With revPBE+D3(BJ) in GPAW, the mean nearest-neighbour distance and band gap were calculated for 11 crystals of three elements. The table collects the results. Of the listed quantities, only the mean atomic mass is not a calculated result, since the formula fixes it.

```
crystal          mean atomic mass (u)  mean nearest-neighbour distance (Å)  band gap (eV)
BiSBr (Pnma)                    107.0                               2.7725           1.91
Ga4P3N (P-4m2)                   48.2                               2.2423           0.62
GaAlSb2 (P3m1)                   85.1                               2.6410           0.36
Zn2TeS (P-4m2)                   72.6                               2.4195           1.13
MgZnO2 (P4/mmm)                  30.4                               2.1209           1.69
SrAuSi3 (I4mm)                   73.8                               2.6325           0.00
Ga2SeS (P-6m2)                   62.6                               2.4121           1.03
CdHgS2 (P-4m2)                   94.3                               2.5324           0.46
InB3N4 (P3m1)                    25.4                               1.6067           0.00
BeHgS2 (P-4m2)                   68.4                               2.2235           1.27
Hg2SeS (P-4m2)                  128.1                               2.5916           0.00
```

At the top end of the mean nearest-neighbour distance range stands BiSBr with 2.7725 Å. The bottom end is InB3N4 with 1.6067 Å. As a tendency, mean atomic mass and mean nearest-neighbour distance rise together. Entries with a higher mean atomic mass generally show a larger mean nearest-neighbour distance. Not every pair follows this. CdHgS2 has a higher mean atomic mass than SrAuSi3, 94.3 u against 73.8 u, yet its mean nearest-neighbour distance is smaller: 2.5324 Å against 2.6325 Å.